The table lists the minimum direct gap, refractive index and birefringence of 8 crystals of two elements, calculated with PBE+D3 in Quantum ESPRESSO 7.5. All calculations start from structures relaxed with PBE. The mean atomic mass is not a calculated result. It follows from the formula.

| crystal | structure | minimum direct gap (eV) | long-wavelength refractive index | mean atomic mass (u) | birefringence, extraordinary less ordinary index |
|---|---|---|---|---|---|
| SiO2 | I4_1/amd | 6.49 | 1.8 | 20.03 | 0.019 |
| SiC | zinc blende | 4.54 | 2.6 | 20.05 | 0.000 |
| AlN | wurtzite | 4.04 | 2.1 | 20.49 | 0.051 |
| SiC | wurtzite | 3.95 | 2.7 | 20.05 | 0.069 |
| SiC | P3m1 | 2.87 | 2.7 | 20.05 | 0.039 |
| K2Se | antifluorite | 2.20 | 1.8 | 52.39 | 0.000 |
| K2Te | antifluorite | 2.18 | 1.9 | 68.60 | 0.000 |
| ZnO | rock salt | 1.97 | 2.3 | 40.69 | 0.000 |

The minimum direct gap is largest for SiO2 and smallest for ZnO, with values of 6.49 eV and 1.97 eV. The minimum direct gap and the mean atomic mass tend to move in opposite directions: where the minimum direct gap is larger, the mean atomic mass is usually lower. An exception appears with AlN, whose minimum direct gap of 4.04 eV exceeds that of SiC (P3m1) (2.87 eV). Its mean atomic mass, 20.49 u, is nevertheless higher than that of SiC (P3m1), 20.05 u. The mean minimum direct gap is 4.46 eV for the 4 crystals that contain silicon and 2.60 eV for all others.